### Table of minimum direct gap, Debye temperature, estimated Vickers hardness and density for crystals that contain germanium

Below are the minimum direct gap, Debye temperature, estimated Vickers hardness and density of 7 crystals that contain germanium. All values come from calculations with GFN1-xTB in tblite.

<table>
<tr><th>crystal</th><th>minimum direct gap (eV)</th><th>elastic Debye temperature (K)</th><th>estimated Vickers hardness (GPa)</th><th>density (g/cm³)</th></tr>
<tr><td>Si5Ge6Sn (Pm)</td><td>0.379</td><td>342</td><td>5.3</td><td>4.042</td></tr>
<tr><td>Si5Ge6Sn (C2)</td><td>0.517</td><td>346</td><td>5.5</td><td>4.051</td></tr>
<tr><td>SiGe3 (Cm)</td><td>0.529</td><td>338</td><td>5.6</td><td>4.305</td></tr>
<tr><td>Si3Ge5 (P-43m)</td><td>0.333</td><td>356</td><td>5.7</td><td>3.966</td></tr>
<tr><td>SiGe7Sn2C10 (C2)</td><td>2.380</td><td>589</td><td>15.4</td><td>5.974</td></tr>
<tr><td>GeC (P3m1)</td><td>3.017</td><td>624</td><td>16.4</td><td>5.657</td></tr>
<tr><td>Ge3C5 (P-43m)</td><td>2.457</td><td>765</td><td>21.5</td><td>5.571</td></tr>
</table>

The highest density belongs to SiGe7Sn2C10, at 5.974 g/cm³. The lowest density belongs to Si3Ge5, at 3.966 g/cm³. There is a general trend in the table. When the minimum direct gap is larger, the density is in most cases higher as well. Compare GeC with SiGe7Sn2C10: the minimum direct gap is larger for GeC (3.017 eV) than for SiGe7Sn2C10 (2.380 eV), while the density of GeC (5.657 g/cm³) is lower than that of SiGe7Sn2C10 (5.974 g/cm³). This is an exception to the tendency. Averaged over the 3 crystals that contain carbon, the density comes to 5.734 g/cm³, compared with 4.091 g/cm³ for the rest.